We begin with a table of 16 crystals of space group R3m. It shows the density of states near the Fermi level and volume per atom of each crystal, calculated in VASP with LDA.

```
crystal     DOS within 0.2 eV of the Fermi level (states/eV per atom)  volume per atom (Å³)
NbSeS                                                             0.8                  19.5
TaNi3CuW                                                          1.2                  12.0
GePbTeC                                                           0.2                  20.8
Si3C                                                              0.2                  14.2
Zr2Hf2C3N                                                         0.2                  12.1
AgAuSeS                                                           0.8                  22.6
GaAgTeO                                                           0.3                  17.8
Hf2Mo2C3N                                                         0.3                  10.8
In4Sb2AsN                                                         0.2                  27.0
NiPtTe2                                                           0.5                  20.4
Co3Au3Sn2                                                         1.0                  16.3
Al4SnC2                                                           0.2                  15.0
Cd4HgRh2Si                                                        0.4                  18.6
ZnHgTeS                                                           0.1                  25.8
Li2Zn2AlSb                                                        0.3                  17.6
Ag4HgRh2Si                                                        0.5                  15.3
```

- Of the crystals in the table, In4Sb2AsN has the largest volume per atom, 27.0 Å³, and Hf2Mo2C3N has the smallest, 10.8 Å³.
- Knowing the density of states near the Fermi level of a crystal in this table does not allow a reliable guess at its volume per atom.
- If we separate the 3 crystals that contain sulfur from the rest, we find an average volume per atom of 22.6 Å³ for this group and 16.8 Å³ for the remaining crystals.